# Densities of crystals of space group P6_3/mmc

In this section we compare 7 crystals of space group P6_3/mmc. With r2SCAN+D3(BJ) in VASP 6.6.1, we calculate their densities, which the table lists. The formula of each crystal fixes its mean atomic mass, so this column is not a result of the calculations.

```
crystal,density (g/cm³),mean atomic mass (u)
PF5,2.81,21.0
VS2,3.65,38.4
NbS2,4.55,52.3
MoS2,4.96,53.4
SnS2,4.46,60.9
TaS2,6.93,81.7
AsTe,5.44,101.3
```

Most crystals follow one pattern here: the higher the mean atomic mass, the higher the density. The trend breaks for SnS2 and NbS2. Although the mean atomic mass of SnS2 is higher (60.9 u, compared with 52.3 u for NbS2), the density of SnS2 is lower (4.46 g/cm³, compared with 4.55 g/cm³). The density ranges from 2.81 g/cm³ for PF5 up to 6.93 g/cm³ for TaS2. We see a steady rise of the density along VS2 3.65 g/cm³, NbS2 4.55 g/cm³, TaS2 6.93 g/cm³, where each step swaps one element for the next heavier member of its group.